Below are density, formation energy and mean nearest-neighbour distance for 15 crystals of space group P3m1. The values come from PET-OMAD-S calculations run in UPET 0.3.1. The formula alone gives the mean atomic mass. It is not an output of the calculations.

| crystal | mean atomic mass (u) | density (g/cm³) | formation energy (eV/atom) | mean nearest-neighbour distance (Å) |
|---|---|---|---|---|
| Si3Sn2C3 | 45 | 4.387 | 1.135 | 2.0333 |
| Mg3Cd3Se5S | 70 | 4.363 | -0.904 | 2.5622 |
| HgSiAsN | 79 | 7.154 | 0.135 | 2.0143 |
| ZnCd2HgSe2S2 | 89 | 5.899 | -0.521 | 2.4786 |
| GeSnPb2 | 151 | 7.218 | 0.213 | 2.7511 |
| Zn2Hg2P2BrCl | 89 | 6.064 | -0.300 | 2.4337 |
| Ga2SbP | 73 | 5.043 | -0.187 | 2.4332 |
| Ge2SnPb3C2 | 114 | 8.328 | 0.862 | 2.4794 |
| Si5Ge3PbC3 | 50 | 5.014 | 0.447 | 2.0730 |
| Mg3ZnHg2Te6 | 109 | 5.495 | -0.509 | 2.7576 |
| Al3Sb2P | 59 | 3.786 | -0.202 | 2.5116 |
| TaGeSnC | 96 | 8.881 | 0.641 | 2.2182 |
| In2AsN | 80 | 6.189 | 0.122 | 2.2927 |
| Tl2Pt4P3I3 | 139 | 10.093 | -0.264 | 2.5415 |
| MgZnCdS3 | 50 | 3.734 | -0.940 | 2.3975 |

Sorting by density brings out a trend. A higher density generally means a higher mean atomic mass. The tendency does not always hold. For HgSiAsN, the density is higher than for Mg3ZnHg2Te6 (7.154 g/cm³ against 5.495 g/cm³), and still its mean atomic mass is lower (79 u against 109 u). The heavier atoms of Mg3ZnHg2Te6 would raise its density, but they take up more room: 32.866 Å³ per atom, versus 18.429 Å³ for HgSiAsN. Since density is mean atomic mass over volume per atom, this is what makes Mg3ZnHg2Te6 the less dense crystal. Compare HgSiAsN (density 7.154 g/cm³, mean atomic mass 79 u) with GeSnPb2 (density 7.218 g/cm³, mean atomic mass 151 u). Close in the first, clearly apart in the second. Mean density: 4.531 g/cm³ for the 3 crystals that contain magnesium, 6.505 g/cm³ for the others. 10.093 g/cm³ for Tl2Pt4P3I3 is the highest density listed. The lowest is 3.734 g/cm³, for MgZnCdS3.